## Band gaps of crystals that contain indium

For 15 crystals that contain indium, the band gaps were calculated with rSCAN. The calculations were done in VASP 6.6.1. The table shows the results. These calculations start from structures that had already been relaxed with r2SCAN. The mean atomic mass follows from the formula alone. No calculation was needed for it.

| crystal | structure | band gap (eV) | mean atomic mass (u) |
|---|---|---|---|
| InAu | P4/mmm | 0.00 | 156 |
| GaIn5Sb6 | C2/m | 0.00 | 115 |
| In2SbAs | I-42d | 0.00 | 107 |
| InAlSb2 | P3m1 | 0.80 | 96 |
| AlIn5SbAs3PN | P1 | 0.00 | 83 |
| AlIn5SbAs3N2 | P1 | 0.00 | 81 |
| AlIn2SbP2 | P3m1 | 0.57 | 73 |
| InCuO | Cmme | 0.00 | 65 |
| GaIn5N6 | R3 | 0.30 | 61 |
| ScIn5N6 | R3 | 0.92 | 59 |
| Al8In2As5P5 | Cm | 1.46 | 49 |
| Sr2VInO6 | P4/mmm | 0.00 | 44 |
| Sc3InN4 | C2/m | 1.10 | 38 |
| Al3In2N5 | Immm | 2.63 | 38 |
| Al3InBP5 | Cm | 1.15 | 36 |

Most crystals with a higher mean atomic mass show a smaller band gap. This does not have to hold for every pair. The trend does not hold for InAlSb2 and Sr2VInO6. InAlSb2 has a mean atomic mass of 96 u, while Sr2VInO6 has 44 u. However, InAlSb2 has a band gap of 0.80 eV, which is larger than the 0.00 eV of Sr2VInO6.